Point defects in crystals that contain aluminium: maximum gap near the Fermi level and maximum atomic spin moment

This table holds 8 point defects in crystals that contain aluminium. For each one it gives the maximum gap near the Fermi level and maximum atomic spin moment, as calculated with LAK in VASP 6.6.1. The structures used here come from an earlier relaxation with PBE.

| crystal | crystal structure | defect | max. gap near the Fermi level (eV) | max. spin moment of an atom (μB) |
|---|---|---|---|---|
| Al3GaO6 | Cm | Al vacancy (site 1 of 3), cell of 29 atoms | 3.196 | 0.73 |
| Al2AsP | P-4m2 | Al-on-As antisite, cell of 32 atoms | 0.513 | 0.19 |
| Al2Ga3InP6 | P3m1 | P vacancy (site 3 of 6), cell of 35 atoms | 0.287 | 0.16 |
| Al2SbAs | P-4m2 | As vacancy, cell of 31 atoms | 0.390 | 0.05 |
| ZnAl6SnN8 | Pm | C-doped, cell of 32 atoms | 3.042 | 0.17 |
| NaAlO2 | R-3m | Al vacancy, +1.2% biaxial strain in the (0001) plane, cell of 27 atoms | 4.893 | 0.38 |
| AlGaO3 | C2/m | 16.7% N | 2.510 | 0.55 |
| ScAlN2 | P3m1 | far pair of S dopants, cell of 36 atoms | 3.041 | 0.22 |

The maximum atomic spin moment is largest for the Al vacancy in Al3GaO6 (0.73 μB) and smallest for the As vacancy in Al2SbAs (0.05 μB). The table shows a trend. When the maximum atomic spin moment is larger, the maximum gap near the Fermi level is mostly larger too. Compare AlGaO3 with 16.7% N and C-doped ZnAl6SnN8: maximum atomic spin moment 0.55 μB and 0.17 μB, maximum gap near the Fermi level 2.510 eV and 3.042 eV. Here the crystal with the larger maximum atomic spin moment has the smaller maximum gap near the Fermi level, against the trend. Group the crystals that contain oxygen. There are 3 of them, with a mean maximum atomic spin moment of 0.55 μB. The others average 0.16 μB.